For 8 crystals of space group Amm2, the table gives the formation energy and mean nearest-neighbour distance as calculated with r2SCAN. The calculations were run in the unnamed code.

| crystal | formation energy (eV/atom) | mean nearest-neighbour distance (Å) |
|---|---|---|
| WMoSi2Ge2 | -0.163 | 2.621 |
| TaNb2CN2 | -1.014 | 2.229 |
| Nb2VCN2 | -0.940 | 2.162 |
| SrCa5V4O14 | -3.017 | 2.027 |
| TiAl4Co | -0.335 | 2.543 |
| TiNb2CN2 | -1.015 | 2.209 |
| Sr2CaV2O7 | -3.019 | 2.062 |
| TaNbN2 | -1.284 | 2.198 |

As a rule, a larger mean nearest-neighbour distance goes with a higher formation energy in this table, with some exceptions. Compare TiNb2CN2 and Nb2VCN2: the mean nearest-neighbour distance is larger for TiNb2CN2 (2.209 Å, against 2.162 Å), but the formation energy is lower (-1.015 eV/atom, against -0.940 eV/atom). WMoSi2Ge2 has the largest mean nearest-neighbour distance in the table, 2.621 Å, and SrCa5V4O14 the smallest, 2.027 Å.